### Crystals of space group R-3 compared by mean nearest-neighbour distance and formation energy

Below are 19 crystals of space group R-3. For each, mean nearest-neighbour distance and formation energy were computed with r2SCAN in VASP 6.6.1.

| crystal | mean nearest-neighbour distance (Å) | formation energy (eV/atom) |
|---|---|---|
| CuAu5Sn6 | 2.7521 | -0.1092 |
| La3Co2 | 2.6618 | 0.0621 |
| PdPt3As8 | 2.4479 | -0.5459 |
| AlInS3 | 2.4293 | -0.9742 |
| Ni3PtAs8 | 2.3986 | -0.3437 |
| TiZnCl6 | 2.3655 | -1.5502 |
| CoNiSe3 | 2.3625 | -0.2938 |
| BaBiO3 | 2.2667 | -2.0331 |
| NaBiO3 | 2.1489 | -1.3088 |
| La2TiZnO6 | 2.0556 | -3.3182 |
| ScGaO3 | 2.0014 | -2.8784 |
| Mg3WO6 | 1.9462 | -2.7893 |
| TiMnO3 | 1.9267 | -2.8774 |
| ScAlO3 | 1.9193 | -3.5629 |
| VCrF6 | 1.9188 | -3.1822 |
| Li6WO6 | 1.9047 | -2.2559 |
| TlAsF6 | 1.8980 | -2.3365 |
| NaAsF6 | 1.8099 | -2.5470 |
| CaPbC2O6 | 1.5233 | -1.9959 |

- No crystal in the table exceeds La3Co2 in formation energy, at 0.0621 eV/atom. None falls below ScAlO3, at -3.5629 eV/atom.
- Sort the rows by formation energy, and the mean nearest-neighbour distance mostly rises along with it.
- Exceptions exist. Take CaPbC2O6: its formation energy, -1.9959 eV/atom, is higher than that of La2TiZnO6, -3.3182 eV/atom. Yet its mean nearest-neighbour distance, 1.5233 Å, is smaller than that of La2TiZnO6, 2.0556 Å.
- Li6WO6 and ScGaO3 likewise go against the tendency. With -2.2559 eV/atom, Li6WO6 has the higher formation energy of the two. ScGaO3 has -2.8784 eV/atom. Yet the mean nearest-neighbour distance of Li6WO6, 1.9047 Å, is smaller than that of ScGaO3, 2.0014 Å.
- The 9 crystals that contain oxygen have a mean formation energy of -2.5578 eV/atom. The others average -1.1821 eV/atom.
- The formation energy of BaBiO3 is -2.0331 eV/atom, that of CaPbC2O6 is -1.9959 eV/atom, nearly the same. The mean nearest-neighbour distance is 2.2667 Å for BaBiO3 but 1.5233 Å for CaPbC2O6.